A computational survey of maximum atomic spin moment and gap between filled and empty levels in point defects in crystals that contain nitrogen

Using GPAW 26.7.0 at the PBE level, I obtained the maximum atomic spin moment and gap between filled and empty levels for 8 point defects in crystals that contain nitrogen, as tabulated below. The geometries come from an earlier relaxation with PBEsol, not from the method used for the properties.

| crystal | crystal structure | defect | max. spin moment of an atom (μB) | gap between filled and empty levels (eV) |
|---|---|---|---|---|
| TiSiGe2N4O2 | P1 | 25% C | 0.232 | 0.8 |
| GaInN2 | P-4m2 | In vacancy, −0.5% biaxial strain in the (001) plane, cell of 31 atoms | 0.227 | 0.1 |
| GaAl3N4 | P-43m | Al vacancy, cell of 31 atoms | 0.224 | 0.5 |
| Si3N4 | I-43d | N interstitial, cell of 29 atoms | 0.182 | 0.2 |
| Al5GaN6 | P31m | 16.7% C | 0.178 | 0.0 |
| GaAlN2 | R3m | Pb-doped, cell of 28 atoms | 0.123 | 0.0 |
| ScAl7N8 | Cm | 14.3% Hg | 0.103 | 0.0 |
| BN | wurtzite | N vacancy, +1.5% biaxial strain in the (0001) plane, cell of 35 atoms | 0.052 | 0.0 |

- For the In vacancy in GaInN2 and the Al vacancy in GaAl3N4, the gaps between filled and empty levels (0.1 eV and 0.5 eV) differ clearly, although the maximum atomic spin moments (0.227 μB and 0.224 μB) are nearly the same.
- I observe a tendency for the gap between filled and empty levels to increase along with the maximum atomic spin moment, with some exceptions.
- Compare the In vacancy in GaInN2 and the Al vacancy in GaAl3N4. The maximum atomic spin moment of the In vacancy in GaInN2 is larger (0.227 μB against 0.224 μB), but its gap between filled and empty levels is smaller (0.1 eV against 0.5 eV), contrary to the tendency.